# Computed values of volume per atom and formation energy for crystals that contain oxygen

MACE calculations at the MACE-MPA-0 level were carried out for 9 crystals that contain oxygen, and the resulting volume per atom and formation energy are tabulated below. The column of mean atomic masses is taken from the formulas and does not stem from the calculations.

| crystal | structure | volume per atom (Å³) | mean atomic mass (u) | formation energy (eV/atom) |
|---|---|---|---|---|
| Cs6CuAgO2 | P-6m2 | 40.27 | 100.09 | -0.56 |
| In3IO4 | P4/mmm | 16.80 | 66.92 | -1.27 |
| LaSiO | R-3m | 19.91 | 61.00 | -2.18 |
| Zn3TeO2 | Imm2 | 16.38 | 59.29 | -1.02 |
| IrRu3O8 | P2/m | 10.98 | 51.95 | -1.12 |
| Sr2TiRuO6 | P4/mmm | 12.44 | 42.02 | -2.60 |
| LiNb2AgO6 | R3 | 12.83 | 39.66 | -2.27 |
| LuSc2AlO6 | P4/mmm | 12.15 | 38.79 | -2.68 |
| LaScB2O6 | R-3 | 12.05 | 30.15 | -3.23 |

Among the crystals listed, Cs6CuAgO2 has the largest volume per atom, at 40.27 Å³, and IrRu3O8 the smallest, at 10.98 Å³. Where the mean atomic mass is higher, the volume per atom is, as a rule, larger too. This tendency is not followed by IrRu3O8 and LiNb2AgO6. Although IrRu3O8 has the higher mean atomic mass (51.95 u against 39.66 u), its volume per atom is smaller (10.98 Å³ against 12.83 Å³).